We calculated the density and volume per atom of 8 crystals of two elements with PBEsol in VASP 6.6.1, and the table collects the results. The mean atomic mass was obtained from the chemical formula rather than from the calculations.

```
crystal  structure  density (g/cm³)  mean atomic mass (u)  volume per atom (Å³)
CaMg        P4/mmm             1.75                  32.2                  30.6
SnSe          Pnma             6.33                  98.8                  25.9
NaCl     NiAs type             2.20                  29.2                  22.1
CuI      rock salt             7.21                  95.2                  21.9
MnSb     rock salt             7.17                  88.3                  20.5
SnF4        I4/mmm             4.81                  38.9                  13.4
LuH      rock salt            11.16                  88.0                  13.1
CdH2      fluorite             6.01                  38.1                  10.5
```

Among these crystals, CaMg has the lowest density, 1.75 g/cm³, while that of LuH is highest, 11.16 g/cm³. Crystals with a higher mean atomic mass mostly have a higher density as well.

For SnSe and LuH, the mean atomic mass is 98.8 u and 88.0 u, and the density is 6.33 g/cm³ and 11.16 g/cm³. Here the crystal with the higher mean atomic mass has the lower density, against the tendency. More room per atom makes SnSe less dense than LuH. The volume per atom is 25.9 Å³ for SnSe and 13.1 Å³ for LuH, and this more than offsets the higher mean atomic mass of SnSe.